Table of band gaps for crystals of space group Amm2

Here we give the band gaps of 7 crystals of space group Amm2. The values come from mTASK calculations in VASP 6.6.1. We did not relax the structures again. They had been relaxed with HSE06 before. The calculations do not give the mean atomic mass. We obtain it from the formula.

```
crystal	mean atomic mass (u)	band gap (eV)
SrNb6O16	39.18	2.864
BaNb6O16	41.34	2.788
Nb6PbO16	44.37	2.752
BaTiO3	46.64	3.430
Mg4GaInAg2S8	47.12	3.709
Ba3SnO4	74.34	3.234
Ba3PbO4	85.40	3.608
```

The band gap ranges from 2.752 eV for Nb6PbO16 to 3.709 eV for Mg4GaInAg2S8. As a rule, the band gap is larger where the mean atomic mass is higher. The rule does not always hold. SrNb6O16 and Nb6PbO16 are a counterexample. With 44.37 u against 39.18 u, Nb6PbO16 has the higher mean atomic mass. But its band gap is smaller: 2.752 eV, against 2.864 eV for SrNb6O16. The band gap averages 2.801 eV over the 3 crystals that contain niobium. Over the other crystals it averages 3.495 eV.